## Crystals of space group Cmcm that contain nickel: volume per atom and density

The table below lists the volume per atom and density of 6 crystals of space group Cmcm that contain nickel, as calculated with PET-OMAD-S in UPET. It should be kept in mind that the mean atomic mass follows from the formula alone and is not a computed result.

| crystal | mean atomic mass (u) | volume per atom (Å³) | density (g/cm³) |
|---|---|---|---|
| HfNi | 118.6 | 15.8 | 12.5 |
| ZrNi | 75.0 | 16.1 | 7.7 |
| Al3CoNiCu | 43.7 | 12.2 | 6.0 |
| Co2NiSi6 | 38.3 | 12.6 | 5.1 |
| Al2Ni | 37.6 | 13.1 | 4.8 |
| NiB | 34.8 | 7.9 | 7.3 |

The volume per atom is largest for ZrNi, which reaches 16.1 Å³, and smallest for NiB, which has 7.9 Å³. A general tendency may be observed here: the higher the mean atomic mass, the larger, as a rule, the volume per atom. The tendency does not hold in every case. Compare Al3CoNiCu and Al2Ni: the former has the higher mean atomic mass (43.7 u against 37.6 u), but its volume per atom is smaller (12.2 Å³ against 13.1 Å³).